For 10 point defects in crystals that contain antimony, the maximum shift of a host atom, defect formation energy and outward shift of the neighbours were calculated with r2SCAN in VASP, and the results are collected below.

\begin{tabular}{lrrrrr}
\hline
crystal & crystal structure & defect & max. shift of a host atom (Å) & defect formation energy (eV) & mean outward shift of neighbours (Å) \\
\hline
AlB4Sb4N & R3m & Al-on-B antisite (site 3 of 4), cell of 30 atoms & 0.25 & 1.2 & 0.232 \\
AlInSbAs & P3m1 & Sb-on-As antisite (next to 4 In), cell of 36 atoms & 0.19 & 0.4 & 0.134 \\
In2SbAs & P3m1 & Sb-on-As antisite, cell of 36 atoms & 0.14 & 0.2 & 0.134 \\
IrSb3 & Im-3 & Sb vacancy, cell of 31 atoms & 0.42 & 3.9 & 0.051 \\
Ru3Sb & Cu3Au type & Sb-on-Ru antisite, cell of 32 atoms & 0.19 & 0.4 & 0.045 \\
AlGa2InSb4 & Cm & Ga-on-Al antisite, cell of 32 atoms & 0.01 & 0.1 & -0.011 \\
AlGaIn2SbAs3 & Pm & In-on-Sb antisite, cell of 32 atoms & 0.44 & 1.3 & -0.026 \\
LuNiSb & half-Heusler & Ni vacancy, cell of 23 atoms & 0.13 & 0.7 & -0.034 \\
LaAgSb2 & P4/nmm & Sb vacancy (4-fold site), cell of 31 atoms & 0.21 & 2.1 & -0.214 \\
Al3SbAs2 & P3m1 & As vacancy (site 4 of 4), cell of 35 atoms & 1.10 & 4.2 & -0.378 \\
\hline
\end{tabular}

On the whole, the defect formation energy is higher where the maximum shift of a host atom is larger, although the rule is not strict. The Sb-on-As antisite in AlInSbAs and the Ni vacancy in LuNiSb provide a counterexample. The maximum shift of a host atom of the Sb-on-As antisite in AlInSbAs is larger (0.19 Å against 0.13 Å), but the defect formation energy of the Sb-on-As antisite in AlInSbAs is lower (0.4 eV against 0.7 eV). A mean maximum shift of a host atom of 0.47 Å belongs to the 4 crystals that contain arsenic, and one of 0.20 Å to all the others.

Each defect is neutral, and its energy assumes that atoms are exchanged with the pure elements.